The table lists volume per atom, formation energy, elastic constant C13 and minimum direct gap for 13 crystals of space group P4/mmm. All values were calculated with PBE in Quantum ESPRESSO 7.5.

```
crystal	volume per atom (Å³)	formation energy (eV/atom)	C13 (GPa)	minimum direct gap (eV)
CsRbH2	30.7	-0.16	4.15	2.2
RbKH2	25.5	-0.18	5.75	2.9
YSc2GaN4	12.1	-1.30	118.95	0.3
CaPbS2	25.3	-1.35	20.32	0.8
YSc2AlN4	11.8	-1.54	106.69	0.2
BaSrTeO	32.0	-1.71	13.52	1.3
BaPbO2	20.0	-1.74	48.79	0.8
BaSrSeO	27.7	-2.05	18.80	1.7
BaSrSO	25.7	-2.18	22.69	1.8
Mg3ZnO4	9.8	-2.34	103.73	3.3
ZrHfPb2O6	14.6	-2.48	87.54	2.4
Na2TaNbO6	12.6	-2.55	71.33	2.0
Ba2TaAlO6	13.2	-2.93	99.88	1.4
```

At the top of the range in elastic constant C13 stands YSc2GaN4 with 118.95 GPa. At the bottom stands CsRbH2 with 4.15 GPa. On the whole, elastic constant C13 runs against volume per atom: where the volume per atom is larger, the elastic constant C13 tends to be lower. The trend does not hold for YSc2GaN4 and Mg3ZnO4. Although the volume per atom of YSc2GaN4 is larger (12.1 Å³ versus 9.8 Å³), its elastic constant C13 is higher (118.95 GPa versus 103.73 GPa). The elastic constant C13 decreases step by step along BaSrSO 22.69 GPa, BaSrSeO 18.80 GPa, BaSrTeO 13.52 GPa, in which a single element moves down its group.